Calculations with PET-OMat-S in UPET gave the density and mean nearest-neighbour distance shown here for 9 crystals that contain oxygen.

```
crystal	density (g/cm³)	mean nearest-neighbour distance (Å)
SrTi2SnO6 (P4/mmm)	5.378	2.134
NdAlO3 (cubic perovskite)	6.778	2.043
Cd2GeSnO6 (R3)	7.152	2.015
Mn2CdSnO6 (P-3m1)	5.808	1.993
ZrHf2SiO8 (Pmm2)	7.660	1.982
LiCo3O6 (C2/m)	4.591	1.913
CrWMoO9 (P2/m)	4.416	1.887
V2O5 (Pmm2)	3.908	1.785
WSiO5 (I4mm)	4.536	1.731
```

Crystals with a higher density tend to have a larger mean nearest-neighbour distance. Against the trend, ZrHf2SiO8, although its density (7.660 g/cm³) is higher than that of SrTi2SnO6 (5.378 g/cm³), has a mean nearest-neighbour distance of 1.982 Å, which is smaller than the 2.134 Å of SrTi2SnO6. V2O5 has the lowest density in the table, at 3.908 g/cm³. The highest density, 7.660 g/cm³, is found for ZrHf2SiO8.